This table contains calculated values of formation energy, lattice parameter a and maximum atomic spin moment for 8 crystals of space group P2_1 that contain phosphorus. The calculations used PBE and were carried out in VASP.

| crystal | formation energy (eV/atom) | a (Å) | max. spin moment of an atom (μB) |
|---|---|---|---|
| GaFe2P | -0.291 | 4.569 | 1.15 |
| FeCoSi6P6 | -0.280 | 5.927 | 0.79 |
| CoSi3P3 | -0.333 | 5.925 | 0.00 |
| Co2Si5P7 | -0.277 | 5.910 | 0.00 |
| NiGe3P3 | -0.135 | 6.209 | 0.00 |
| CoGe3P3 | -0.208 | 6.117 | 0.00 |
| CrSi3P3 | -0.139 | 6.152 | 2.60 |
| CrCoSi6P6 | -0.222 | 6.028 | 2.56 |

Sorting the entries by formation energy does not produce any recognizable order in maximum atomic spin moment.